# A table of ionisation energy, electron affinity and band gap for films with (010) faces

Here are 9 films with (010) faces, each with its ionisation energy, electron affinity and band gap as calculated with r2SCAN in the unnamed code.

| crystal | crystal structure | film | ionisation energy (eV) | electron affinity (eV) | band gap (eV) |
|---|---|---|---|---|---|
| AlGa2P2N(010) | – | 12 Å, N at the surface | 5.08 | 4.918 | 0.16 |
| Si3Sn(010) | Fmm2 | 14.5 Å, H-capped | 4.48 | 3.789 | 0.69 |
| Cs2CuAuO2(010) | C2/m | 11.6 Å | 2.29 | 1.165 | 1.13 |
| Al6As5P(010) | Cm | 18.1 Å | 5.66 | 4.317 | 1.35 |
| SrAgBiSe3(010) | P2_1/m | 8.4 Å | 5.37 | 3.783 | 1.58 |
| NaHO(010) | P2_1/m | 8.4 Å | 4.47 | 1.192 | 3.28 |
| LaTaO4(010) | C2/c | 11.4 Å | 7.13 | 2.633 | 4.49 |
| ScTaO4(010) | P2/c | 11.3 Å | 7.29 | 2.770 | 4.52 |
| YNbO4(010) | C2/c | 5.5 Å | 7.41 | 2.836 | 4.57 |

Ordering the crystals by rising ionisation energy puts them roughly in order of rising band gap too. AlGa2P2N(010) and Cs2CuAuO2(010) run the other way. The ionisation energy of AlGa2P2N(010), at 5.08 eV, is higher than the 2.29 eV of Cs2CuAuO2(010), yet the band gap of AlGa2P2N(010) is smaller, at 0.16 eV against 1.13 eV. Crystals that contain oxygen (5 of them) average 3.60 eV in band gap, against 0.95 eV for the remainder.